Debye temperature, elastic constant C33 and elastic constant C12, computed for crystals of space group R3m

LAMMPS calculations with Stillinger-Weber supplied the Debye temperature, elastic constant C33 and elastic constant C12 of the 18 crystals of space group R3m tabulated below.

| crystal | elastic Debye temperature (K) | C33 (GPa) | C12 (GPa) |
|---|---|---|---|
| Zn4CdTeS4 | 333.99 | 132.86 | 80.2 |
| Zn5Te2SeS2 | 307.86 | 124.74 | 83.2 |
| Cd7Se2S5 | 305.69 | 116.33 | 33.8 |
| Zn3CdHgS5 | 297.99 | 129.36 | 61.4 |
| Zn7Se5S2 | 292.30 | 121.90 | 54.0 |
| Cd5TeS4 | 288.30 | 110.29 | 35.3 |
| ZnSe | 266.41 | 103.15 | 45.3 |
| ZnCdSe2 | 263.68 | 95.82 | 43.0 |
| Zn5Te4S | 248.27 | 101.38 | 57.0 |
| Cd4HgSe4S | 243.95 | 100.87 | 34.6 |
| Cd2TeS | 235.39 | 94.61 | 30.5 |
| Zn2Cd3Te3S2 | 230.11 | 99.16 | 40.6 |
| Cd2Hg3Se2S3 | 224.37 | 102.90 | 40.7 |
| Zn3Cd2Te5 | 201.51 | 74.81 | 37.9 |
| ZnCdTe2 | 198.90 | 73.91 | 36.7 |
| Cd2Hg5Se7 | 187.14 | 87.00 | 37.5 |
| Hg5Se4S | 172.28 | 86.34 | 41.9 |
| Hg4Te2SeS | 152.53 | 77.35 | 37.9 |

The Debye temperature and the elastic constant C33 mostly rise together in this table. Compared with Cd2Hg3Se2S3, ZnCdSe2 has a higher Debye temperature, 263.68 K against 224.37 K. Even so, its elastic constant C33 of 95.82 GPa is lower than that of Cd2Hg3Se2S3, 102.90 GPa. Of the crystals listed, Zn4CdTeS4 has the highest Debye temperature, 333.99 K, and Hg4Te2SeS the lowest, 152.53 K.